### Mean nearest-neighbour distance and formation energy of crystals of space group Pmm2

We used SevenNet with SevenNet-l3i5 to calculate the mean nearest-neighbour distance and formation energy of 7 crystals of space group Pmm2. The table shows the values.

```
crystal,mean nearest-neighbour distance (Å),formation energy (eV/atom)
ZrHf2SiO8,1.9879,-2.952
NaZr2BiO6,2.1252,-2.517
Ba3SrSn4O12,2.2186,-2.183
HfSi3Ge2Sn2O16,1.8510,-2.104
Ta2NbPS10,2.2909,-0.411
Ga3AlAs4,2.4870,-0.389
SiGe7,2.4522,0.001
```

The formation energy tends to be higher in crystals whose mean nearest-neighbour distance is larger. For NaZr2BiO6 and HfSi3Ge2Sn2O16 the order is not as expected. NaZr2BiO6 has a larger mean nearest-neighbour distance (2.1252 Å against 1.8510 Å) and a lower formation energy (-2.517 eV/atom against -2.104 eV/atom).